For 16 mercury-doped crystals, the maximum gap near the Fermi level, distance to the site's neighbours and substitution energy were calculated with r2SCAN+rVV10, using the unnamed code. The table collects the results.

| crystal | crystal structure | defect | max. gap near the Fermi level (eV) | mean distance to neighbours (Å) | substitution energy (eV) |
|---|---|---|---|---|---|
| NbAlO4 | Pbcn | Hg-doped, cell of 48 atoms | 2.43 | 2.18 | 10.1 |
| Ga4CdO7 | C2/c | Hg-doped, cell of 24 atoms | 1.61 | 2.18 | 6.3 |
| In2Si2O7 | C2/m | Hg-doped, cell of 33 atoms | 2.72 | 2.31 | 5.3 |
| SrAlGaS4 | P4/nbm | Hg-doped, cell of 28 atoms | 2.61 | 2.50 | 4.7 |
| AlGa2In3N6 | Cm | Hg-doped, cell of 36 atoms | 0.42 | 2.25 | 4.7 |
| AlAgS2 | P3m1 | Hg-doped, cell of 36 atoms | 1.76 | 2.65 | 4.1 |
| ZnAg2SiO4 | Pc | Hg-doped, cell of 32 atoms | 0.70 | 2.23 | 3.1 |
| GaCuS2 | I-42d | Hg-doped, cell of 32 atoms | 0.93 | 2.59 | 2.4 |
| Cu2AgPS4 | I-42m | Hg-doped, cell of 32 atoms | 1.17 | 2.64 | 2.2 |
| Zn4SeS3 | R3m | Hg-doped, cell of 32 atoms | 1.93 | 2.51 | 1.7 |
| Ga3InAs4 | Amm2 | Hg-doped, cell of 32 atoms | 0.23 | 2.57 | 1.5 |
| Ga2Te5 | I4/m | Hg-doped, cell of 56 atoms | 1.13 | 2.82 | 1.4 |
| Cu3AsS4 | Pmn2_1 | Hg-doped, cell of 32 atoms | 0.47 | 2.55 | 1.2 |
| GeBi2Te4 | R-3m | Hg-doped, cell of 28 atoms | 0.92 | 3.34 | 0.9 |
| ZnCu2SiTe4 | I-42m | Hg-doped, cell of 32 atoms | 0.36 | 2.80 | 0.7 |
| Bi3SbTe5Se | Cm | Hg-doped, cell of 40 atoms | 0.65 | 3.33 | 0.5 |

Of all entries, Hg-doped NbAlO4 shows the highest substitution energy and Hg-doped Bi3SbTe5Se the lowest substitution energy. There is a tendency for the distance to the site's neighbours to be smaller in crystals whose substitution energy is higher. Hg-doped AlAgS2 and Hg-doped Zn4SeS3 go against the tendency. With 4.1 eV against 1.7 eV, the substitution energy of Hg-doped AlAgS2 is higher, while its distance to the site's neighbours, 2.65 Å, is larger than that of Hg-doped Zn4SeS3, 2.51 Å. Another exception: Hg-doped Cu2AgPS4 has a higher substitution energy than Hg-doped Cu3AsS4 (2.2 eV against 1.2 eV), yet its distance to the site's neighbours is larger, 2.64 Å compared with 2.55 Å. For the substitution energy, the mean is 6.2 eV over the 4 crystals that contain oxygen and 2.2 eV over all others. The defects are neutral, and their energies refer to atoms exchanged with the pure elements.